I calculated the Young's modulus and Debye temperature of 9 crystals that contain niobium with optB88-vdW in CP2K 2026.2 and list the results in the table below. Unlike the other columns, the mean atomic mass requires no calculation and is derived from the formula alone.

```
crystal             mean atomic mass (u)  Young's modulus (GPa)  elastic Debye temperature (K)
KNbCl6 (F-43m)                        43                     16                          171.5
NbC (rock salt)                       52                    483                          743.1
NbN (rock salt)                       53                    334                          594.0
NbN (NiAs type)                       53                    439                          690.7
NbMoN2 (P-6m2)                        54                    461                          699.5
NbP (I4_1md)                          62                    263                          530.4
NbZn3 (Cu3Au type)                    72                    174                          396.5
NbAs (I4_1md)                         84                    205                          407.1
TaNb (CsCl type)                     137                    117                          234.6
```

The Debye temperature ranges from 171.5 K for KNbCl6 to 743.1 K for NbC. In this set, the Debye temperature and the Young's modulus rank the crystals identically. I find a mean Debye temperature of 661.4 K for the 3 crystals that contain nitrogen, and of 413.9 K for all others.